**Single layers that contain bromine, with calculated mean nearest-neighbour distance and ionisation energy**

Calculations with PBEsol in Quantum ESPRESSO 7.5 gave the mean nearest-neighbour distance and ionisation energy of 9 single layers that contain bromine, which are collected in the table.

| crystal | mean nearest-neighbour distance (Å) | ionisation energy (eV) |
|---|---|---|
| La2GeBr2 | 3.05 | 4.68 |
| LiBrO4 | 1.71 | 8.27 |
| NbIBrO | 2.29 | 5.52 |
| TiCdBr3Cl3 | 2.44 | 7.24 |
| AuBr | 2.76 | 5.86 |
| CuBr | 2.45 | 5.20 |
| In2PBr | 2.65 | 5.50 |
| AgBr | 2.73 | 6.32 |
| InBr | 2.96 | 4.98 |

- Among these crystals the ionisation energy is highest for LiBrO4 (8.27 eV) and lowest for La2GeBr2 (4.68 eV).
- As a tendency, the crystals whose mean nearest-neighbour distance is larger show a lower ionisation energy.
- Compared with CuBr, AuBr has a larger mean nearest-neighbour distance, 2.76 Å against 2.45 Å. Its ionisation energy, however, is higher: 5.86 eV against 5.20 eV.
- Another exception is found for AgBr and NbIBrO. Although AgBr has the larger mean nearest-neighbour distance (2.73 Å, against 2.29 Å for NbIBrO), its ionisation energy of 6.32 eV is higher than that of NbIBrO, which is 5.52 eV.
- Although TiCdBr3Cl3 and CuBr are close in mean nearest-neighbour distance, at 2.44 Å and 2.45 Å, their ionisation energy is 7.24 eV and 5.20 eV respectively.